### A table of surface energy and mean nearest-neighbour distance for films that contain iron

Here we look at 9 films that contain iron. For each one, SevenNet-l3i5 calculations in SevenNet gave the surface energy and mean nearest-neighbour distance shown in the table.

<table>
<tr><th>crystal</th><th>crystal structure</th><th>film</th><th>surface energy (J/m²)</th><th>mean nearest-neighbour distance (Å)</th></tr>
<tr><td>CrFeAs2(010)</td><td>Pmc2_1</td><td>6.0 Å</td><td>1.90</td><td>2.2848</td></tr>
<tr><td>MnFe2(0001)</td><td>CdI2 type</td><td>9.7 Å</td><td>2.15</td><td>2.3203</td></tr>
<tr><td>FeAsSe(010)</td><td>P2_1/c</td><td>5.8 Å</td><td>0.89</td><td>2.3304</td></tr>
<tr><td>FeCo(010)</td><td>Cmmm</td><td>8.0 Å</td><td>2.54</td><td>2.3926</td></tr>
<tr><td>FeSbAs(100)</td><td>Pmn2_1</td><td>7.6 Å</td><td>0.83</td><td>2.3936</td></tr>
<tr><td>FeNi(110)</td><td>P4/mmm</td><td>8.7 Å</td><td>2.10</td><td>2.4655</td></tr>
<tr><td>Fe3Pd(111)</td><td>Cu3Au type</td><td>8.5 Å</td><td>1.45</td><td>2.4818</td></tr>
<tr><td>Fe2Ni(001)</td><td>I4/mmm</td><td>5.6 Å</td><td>2.68</td><td>2.5123</td></tr>
<tr><td>KFe2As2(101)</td><td>I4/mmm</td><td>3.6 Å</td><td>1.05</td><td>2.5138</td></tr>
</table>

Knowing the surface energy of a crystal here tells you little about its mean nearest-neighbour distance.